### Computed volumes per atom for a set of crystals that contain cadmium

Using VASP with PBEsol, we calculated the volumes per atom of 10 crystals that contain cadmium. The table summarizes the values. The mean atomic mass in the table is not a result of the calculations. It follows directly from the formula.

```
crystal,structure,volume per atom (Å³),mean atomic mass (u)
CdTe,Pc,34.5,120.00
ZnCdTe2,R3m,31.4,108.25
SrCd3,Fm-3m,24.5,106.21
SrCd,CsCl type,31.6,100.02
Cd2SnSe3,R-3m,24.9,96.74
Zr3Cd,Cu3Au type,21.2,96.52
ZnCdTeSe,Pmn2_1,28.0,96.09
KCd3,Fm-3m,25.9,94.08
CdS,Cmcm,21.8,72.23
CdSiP2,I-42d,21.0,50.61
```

Of the crystals in the table, CdTe has the largest volume per atom, at 34.5 Å³, and CdSiP2 has the smallest, at 21.0 Å³. In most cases, a larger volume per atom goes together with a higher mean atomic mass. Compare ZnCdTeSe and SrCd3: the volume per atom is larger for ZnCdTeSe (28.0 Å³ as opposed to 24.5 Å³), yet the mean atomic mass of ZnCdTeSe is lower, at 96.09 u against 106.21 u. In the comparison of KCd3 with Zr3Cd, the tendency is broken as well. The volume per atom is 25.9 Å³ for KCd3 and 21.2 Å³ for Zr3Cd, so KCd3 has the larger volume per atom. The mean atomic mass of KCd3 is still lower, with 94.08 u against 96.52 u. Two crystals with nearly equal volume per atom are Zr3Cd (21.2 Å³) and CdSiP2 (21.0 Å³). Their mean atomic mass still differs clearly: 96.52 u for Zr3Cd, 50.61 u for CdSiP2.